Values of mean nearest-neighbour distance and density were computed with r2SCAN0 in VASP for 8 crystals with the zinc-blende structure. They are listed below. Values of the mean atomic mass follow from the composition and were not obtained from the calculations.

```
crystal  mean nearest-neighbour distance (Å)  mean atomic mass (u)  density (g/cm³)
BeO                                   1.6360                  12.5             3.08
AlN                                   1.8815                  20.5             3.32
BeS                                   2.1030                  20.5             2.38
ScN                                   2.1093                  29.5             3.39
GaP                                   2.3495                  50.3             4.19
InP                                   2.5412                  72.9             4.79
HgS                                   2.5506                 116.3             7.56
GaSb                                  2.6373                  95.7             5.63
```

A larger mean nearest-neighbour distance usually goes together with a higher mean atomic mass in this table. GaSb has a larger mean nearest-neighbour distance than HgS (2.6373 Å against 2.5506 Å), but its mean atomic mass is lower (95.7 u against 116.3 u). The largest mean nearest-neighbour distance in the table is that of GaSb, 2.6373 Å, and the smallest is that of BeO, 1.6360 Å.